Below are the mean nearest-neighbour distance and density for 11 crystals of space group Pmm2 that contain phosphorus, calculated with PBEsol as implemented in GPAW 26.7.0. Unlike the other columns, the mean atomic mass is simply worked out from the formula.

```
crystal,mean nearest-neighbour distance (Å),density (g/cm³),mean atomic mass (u)
Al2In2Bi3P,2.6180,6.26,118
In4SbAs2P,2.6115,5.50,95
In8SbAs6P,2.6187,5.55,95
Al2In2Sb3P,2.5732,4.86,85
TaNbP2,2.5212,8.96,84
Zn2CdHgP2Br2,2.4299,5.35,83
Al2In2As3P,2.4687,4.54,67
Co2Ni2AsP3,2.2860,6.79,50
ScAlAsP,2.4531,3.06,44
Al4AsP3,2.3816,2.71,34
AlBPN,1.7871,3.09,21
```

On the whole, a larger mean nearest-neighbour distance goes along with a higher mean atomic mass in this set. One pair that goes against the trend is In8SbAs6P and Al2In2Bi3P. The mean nearest-neighbour distance is 2.6187 Å for In8SbAs6P and 2.6180 Å for Al2In2Bi3P, while the mean atomic mass is 95 u and 118 u, so the mean atomic mass of In8SbAs6P is lower despite its larger mean nearest-neighbour distance. For Al2In2As3P 2.4687 Å, Al2In2Sb3P 2.5732 Å, Al2In2Bi3P 2.6180 Å the mean nearest-neighbour distance goes up with each step down the group.